## Computed values of volume per atom, elastic constant C44, Debye temperature and maximum zone-centre phonon frequency without LO shift for crystals of space group P-6m2 that contain germanium

Calculations with PET-OMat-S, run in UPET 0.3.1, provide the volume per atom, elastic constant C44, Debye temperature and maximum zone-centre phonon frequency without LO shift of the 17 crystals of space group P-6m2 that contain germanium listed below.

```
crystal      volume per atom (Å³)  C44 (GPa)  elastic Debye temperature (K)  max. phonon at Γ, no LO shift (cm⁻¹)
SrCdGe                       28.3       17.6                          220.9                                   183
CdNi2Ag2Ge                   15.4       21.6                          246.9                                   225
CdNi2Au2Ge                   15.5        7.6                          165.6                                   226
CdNi2Cu2Ge                   13.4       10.7                          235.1                                   257
Ni4HgGe                      13.1        8.5                          197.3                                   272
SrMgGe                       28.5       17.1                          242.7                                   275
InNi4Ge                      12.9       17.1                          271.0                                   287
Cr3Ge2                       14.2       57.5                          413.5                                   327
Ni3Ge2                       13.2       40.9                          351.7                                   328
Ti4SiGe                      15.5       75.3                          500.6                                   339
MgNi4Ge                      12.1       16.0                          329.7                                   375
Co5Ni2SiGe3                  12.1       54.4                          386.1                                   383
NbCo6Si2Ge4                  12.7       95.7                          516.0                                   425
TiCo6Si3Ge3                  12.3      103.5                          566.1                                   464
Zn3Ge3B2C2                   13.3       29.6                          372.9                                   624
Cd3Ge3B2C2                   16.0       11.8                          246.2                                   637
Ti4AlGeC2                    13.7      110.6                          656.9                                   639
```

As a rule, those crystals whose maximum zone-centre phonon frequency without LO shift is higher also have a Debye temperature that is higher. An exception is Cd3Ge3B2C2 compared with Cr3Ge2. Its maximum zone-centre phonon frequency without LO shift is higher: 637 cm⁻¹ versus 327 cm⁻¹. Its Debye temperature is lower: 246.2 K versus 413.5 K. Of all the entries, Ti4AlGeC2 shows the highest maximum zone-centre phonon frequency without LO shift (639 cm⁻¹) and SrCdGe the lowest (183 cm⁻¹). Averaged over the 3 crystals that contain carbon, the maximum zone-centre phonon frequency without LO shift is 633 cm⁻¹. For the remaining crystals the average is 312 cm⁻¹. Although the maximum zone-centre phonon frequency without LO shift of Cd3Ge3B2C2 (637 cm⁻¹) is close to that of Ti4AlGeC2 (639 cm⁻¹), the two differ markedly in Debye temperature, with 246.2 K and 656.9 K.